Below are bulk modulus, elastic constant C13 and electronic permittivity of 8 crystals that contain arsenic, all computed with PBEsol using Quantum ESPRESSO.

```
crystal,bulk modulus (GPa),C13 (GPa),electronic relative permittivity
KAsF6 (R-3),3.22,2,2.027
LiAsF6 (R-3),16.17,12,2.059
SrCa2As2 (P-3m1),39.54,29,7.498
SrMg2AsP (P3m1),53.95,28,8.464
Al4AsP3 (P-4m2),83.12,63,8.659
Al4As3P (P-4m2),75.55,57,9.177
ScAlAs2 (P3m1),62.97,52,9.909
B3SbAs2 (P3m1),125.13,40,10.508
```

Where the bulk modulus is higher, the electronic permittivity is usually higher too. An exception: Al4AsP3 has the higher bulk modulus (83.12 GPa against 62.97 GPa for ScAlAs2) but a lower electronic permittivity (8.659 against 9.909). The highest electronic permittivity belongs to B3SbAs2 (10.508), the lowest to KAsF6 (2.027).